### Films that contain tin: band gap, electron affinity and ionisation energy

The table below lists the band gap, electron affinity and ionisation energy of 15 films that contain tin. I calculated all values with r2SCAN in VASP 6.6.1. For the structures themselves I relied on a prior relaxation with PBEsol.

\begin{tabular}{lrrrrr}
\hline
crystal & crystal structure & film & band gap (eV) & electron affinity (eV) & ionisation energy (eV) \\
\hline
Be5Sn5Sb6As4(110) & – & 11 Å, As at the surface & 0.171 & 4.66 & 4.83 \\
Ge4SnTe2S3(11-20) & R3m & 8.1 Å & 0.925 & 4.00 & 4.92 \\
SnSeS(110) & I4\_1md & 10.6 Å & 0.815 & 5.19 & 6.01 \\
Sn5Te4Se(11-20) & R-3m & 8.8 Å & 0.600 & 3.95 & 4.55 \\
Cs2SnI6(111) & Fm-3m & 20.0 Å & 0.448 & 5.39 & 5.84 \\
Si2GeSn(11-20) & R3m & 4.1 Å, H-capped & 2.272 & 2.90 & 5.17 \\
SnS(010) & Pnma & 6.0 Å & 0.758 & 4.26 & 5.01 \\
MgSnO2(010) & P2\_1/m & 5.3 Å & 1.722 & 2.93 & 4.66 \\
SnC(10-10) & wurtzite & 15.4 Å, H-capped & 1.770 & 2.82 & 4.59 \\
SnSiO4(100) & Pmn2\_1 & 8.9 Å & 0.967 & 5.71 & 6.68 \\
GeSnTe2(010) & Cm & 8.6 Å & 0.609 & 3.96 & 4.57 \\
GeSn(11-20) & R-3m & 8.6 Å, H-capped & 0.742 & 3.88 & 4.62 \\
SiGeSn(100) & Imm2 & 8.2 Å, H-capped & 1.154 & 3.47 & 4.62 \\
Si3Ge2Sn(100) & Imm2 & 8.0 Å, H-capped & 1.087 & 3.47 & 4.56 \\
Na4SnS4(001) & P-42\_1c & 3.5 Å & 2.698 & 3.19 & 5.89 \\
\hline
\end{tabular}

The electron affinity ranges from 2.82 eV for SnC(10-10) up to 5.71 eV for SnSiO4(100). As a rule, where the band gap is larger, the electron affinity is smaller. There are exceptions, such as SnSiO4(100) and Sn5Te4Se(11-20): SnSiO4(100) has the larger band gap (0.967 eV against 0.600 eV), yet its electron affinity is larger (5.71 eV against 3.95 eV).